# Calculated mean nearest-neighbour distance and band gap for crystals that contain nitrogen

We calculated the mean nearest-neighbour distance and band gap of 8 crystals that contain nitrogen with PBE, using Quantum ESPRESSO 7.5. The results are summarized in the table. The mean atomic mass is not a result of the calculations. It follows directly from the formula.

| crystal | mean nearest-neighbour distance (Å) | band gap (eV) | mean atomic mass (u) |
|---|---|---|---|
| InSbAsN (P3m1) | 2.3705 | 0.000 | 81 |
| HfVCN (P4/mmm) | 2.1603 | 0.000 | 64 |
| Zr3Hf3CN5 (Cm) | 2.2780 | 0.000 | 74 |
| Zr3HfCN3 (Amm2) | 2.2865 | 0.000 | 63 |
| GeSn2C3N8 (Pm) | 1.6002 | 0.694 | 33 |
| ScInN2 (Pmmn) | 2.2597 | 1.687 | 47 |
| Na2H2NCl (Pm) | 1.7817 | 1.825 | 16 |
| BC2N (P222_1) | 1.5543 | 2.135 | 12 |

On the whole, the mean atomic mass and the band gap move in opposite directions: a higher mean atomic mass mostly goes with a smaller band gap. One exception is ScInN2. Its mean atomic mass of 47 u is higher than the 33 u of GeSn2C3N8, but its band gap, 1.687 eV, is larger than that of GeSn2C3N8, 0.694 eV.